**Crystals that contain copper: density of states near the Fermi level and Fermi velocity**

Below are calculated density of states near the Fermi level and Fermi velocity for 13 crystals that contain copper. Method: AM05, program: Quantum ESPRESSO. Before these calculations, the structures had been relaxed with PBEsol.

| crystal | structure | DOS within 0.2 eV of the Fermi level (states/eV per atom) | mean Fermi velocity (×10⁵ m/s) |
|---|---|---|---|
| Cu2AgSn | Heusler | 0.2 | 12.05 |
| Cu2PdSn | Heusler | 0.3 | 9.73 |
| NiCu2Sn | Heusler | 0.4 | 7.53 |
| Cu2AgPt | I-4m2 | 0.4 | 7.44 |
| Cu2Pt | Immm | 0.4 | 6.41 |
| CuMo | P4/nmm | 0.6 | 3.98 |
| CuW | P4/nmm | 0.5 | 3.96 |
| TiCu | P4/nmm | 0.6 | 3.79 |
| CuRu | WC type | 1.2 | 3.71 |
| CoCu3 | Cmmm | 0.7 | 3.39 |
| CuRh | WC type | 1.4 | 2.59 |
| CuPd3 | I4/mmm | 1.3 | 2.42 |
| ZnCuO2 | P3m1 | 0.6 | 2.22 |

The highest Fermi velocity belongs to Cu2AgSn (12.05 ×10⁵ m/s), the lowest to ZnCuO2 (2.22 ×10⁵ m/s). Crystals with a higher density of states near the Fermi level mostly have a lower Fermi velocity, though not in every case.

CuRu and ZnCuO2 go against this. CuRu has the higher density of states near the Fermi level of the two (1.2 states/eV per atom against 0.6 states/eV per atom), yet its Fermi velocity is higher: 3.71 ×10⁵ m/s against 2.22 ×10⁵ m/s. Mean Fermi velocity: 9.77 ×10⁵ m/s for the 3 crystals that contain tin, 3.99 ×10⁵ m/s for all others.